Crystals of four elements and their net spin moments per atom

We have now calculated the net spin moments per atom for 11 crystals of four elements, using r2SCAN in VASP 6.6.1, and the results are collected in the table. The mean atomic mass in the table follows from the formula alone, so no calculation was needed for it.

```
crystal	mean atomic mass (u)	net moment per atom (μB)
FeH4Cl2O2 (C2/m)	18	0.44
Na4CuPdF8 (P-1)	30	0.07
Ca4CoNiO6 (C2/m)	31	0.25
TiV2WO8 (Pm)	38	0.28
FeCo3Ni4B4 (Amm2)	43	0.58
NaLaRu2O6 (Imm2)	46	0.40
Cs2KCrF6 (Fm-3m)	47	0.30
AlFe6SnC2 (P4/mmm)	50	1.14
Sr2TaFeO6 (P4/mmm)	51	0.47
Ba2NbRuO6 (Fm-3m)	56	0.10
In2CoAu4Sn (Pmm2)	149	0.25
```

None of the other crystals reaches the net spin moment per atom of AlFe6SnC2, which is 1.14 μB, and none goes below that of Na4CuPdF8, which is 0.07 μB. We see no clear relation between the mean atomic mass and the net spin moment per atom in this table. Compare AlFe6SnC2 and Sr2TaFeO6. Their mean atomic mass values, 50 u and 51 u, are nearly equal, whereas their net spin moment per atom values, 1.14 μB and 0.47 μB, are clearly apart. Splitting the table, we find a mean net spin moment per atom of 0.66 μB for the 4 crystals that contain iron and 0.24 μB for the others.